### Net spin moment per atom and formation energy of crystals that contain boron

For 10 crystals that contain boron, we calculated the net spin moment per atom and formation energy. The calculations used PBE+U and were carried out in VASP.

```
crystal	structure	net moment per atom (μB)	formation energy (eV/atom)
Ni4B3BiO10	Cm	0.000	-1.934
MnFeB2O6	P-1	0.000	-2.332
K2MnB2O6	R-3m	0.000	-2.346
Ni4B3SbO10	Cm	0.000	-1.918
MgNiB3O7	Cmme	0.083	-2.420
Mg3MnB2O8	Pmc2_1	0.214	-2.785
Li4MnB2O6	Pnnm	0.385	-2.543
CaCrBO4	Ccc2	0.429	-2.733
GdCo4B	P6/mmm	0.541	-0.270
GdRe2B2	Fddd	1.414	-0.215
```

Split the table in two. The 3 crystals that contain nickel average 0.028 μB in net spin moment per atom, and the remaining ones average 0.426 μB. The formation energy and the net spin moment per atom do not follow each other in any obvious way.